# Calculated degree of spin polarisation near the Fermi level, density of states near the Fermi level and net spin moment per atom for crystals of four elements

We calculated degree of spin polarisation near the Fermi level, density of states near the Fermi level and net spin moment per atom for 6 crystals of four elements. All values come from RPBE calculations carried out in the unnamed code.

```
crystal              degree of spin polarisation (%)  DOS within 0.2 eV of the Fermi level (states/eV per atom)  net moment per atom (μB)
Li2Co3Ni3C2 (P-4m2)                            50.50                                                      0.722                      0.14
Hf3Co3SiGe2 (P-6)                              12.36                                                      0.604                      0.15
Zr3Co3SiGe2 (P-6)                              13.13                                                      0.677                      0.15
KTi2TaO6 (P4mm)                                64.65                                                      0.239                      0.16
Ba2CoMoO6 (Fm-3m)                             100.00                                                      0.489                      0.30
Ba2FeMoO6 (Fm-3m)                             100.00                                                      0.220                      0.40
```

On the whole, density of states near the Fermi level and net spin moment per atom move in opposite directions here: where the density of states near the Fermi level is higher, the net spin moment per atom is mostly smaller. The tendency does not hold for Ba2CoMoO6 and KTi2TaO6. Although the density of states near the Fermi level of Ba2CoMoO6 is higher (0.489 states/eV per atom compared with 0.239 states/eV per atom), its net spin moment per atom of 0.30 μB is larger than the 0.16 μB of KTi2TaO6. In net spin moment per atom, the table spans from Li2Co3Ni3C2, at 0.14 μB, up to Ba2FeMoO6, at 0.40 μB.